# Maximum atomic spin moment and gap between filled and empty levels of point defects in crystals that contain lithium

Here we turn to 16 point defects in crystals that contain lithium. Their maximum atomic spin moment and gap between filled and empty levels, as calculated with PBE in GPAW, are listed in the table that follows. Before these calculations were made, the crystal structures had been relaxed with a different method, PBEsol.

```
crystal    crystal structure                                                                       defect  max. spin moment of an atom (μB)  gap between filled and empty levels (eV)
LiO                    P-62m                                                    N-doped, cell of 36 atoms                              0.22                                     0.000
LiBr               rock salt                                                   Te-doped, cell of 32 atoms                              0.30                                     0.000
Li2TaNbO6                 R3                                                   Sn-doped, cell of 40 atoms                              0.06                                     0.000
SrLiTiH6               F-43m                                                   Pt-doped, cell of 36 atoms                              0.84                                     0.000
Li3VO4                Pmn2_1                                            Cu interstitial, cell of 33 atoms                              0.35                                     0.000
Li4AgF5                 C2/m                                   Li vacancy (6-fold site), cell of 29 atoms                              0.20                                     0.000
Li3ClO                 Pm-3m                                                   Se-doped, cell of 40 atoms                              0.17                                     0.000
LiNbF6                   R-3    Cu interstitial, −2% biaxial strain in the (0001) plane, cell of 33 atoms                              0.21                                     0.021
LiBO2                 P2_1/c                                                  B vacancy, cell of 31 atoms                              0.61                                     0.078
LiTaO3                  Cmcm                                                                      8.33% F                              0.21                                     0.095
LiC                     Immm    H interstitial, −1.2% biaxial strain in the (001) plane, cell of 33 atoms                              0.14                                     0.142
Li2FeP2S6               P312                                                                     16.7% Te                              3.16                                     0.164
LiBrO4                     –                                            Se-doped, sheet, cell of 24 atoms                              0.14                                     0.197
Li4GeO4                 Cmcm                                                   Sb-doped, cell of 36 atoms                              0.16                                     0.311
Li3PO4                 P-43n                                                   Pb-doped, cell of 32 atoms                              0.26                                     1.013
LiAlO2                  R-3m  F interstitial, −0.75% biaxial strain in the (0001) plane, cell of 29 atoms                              0.32                                     1.274
```

For these crystals, knowing the gap between filled and empty levels tells us little about the maximum atomic spin moment, since the two are not clearly related here.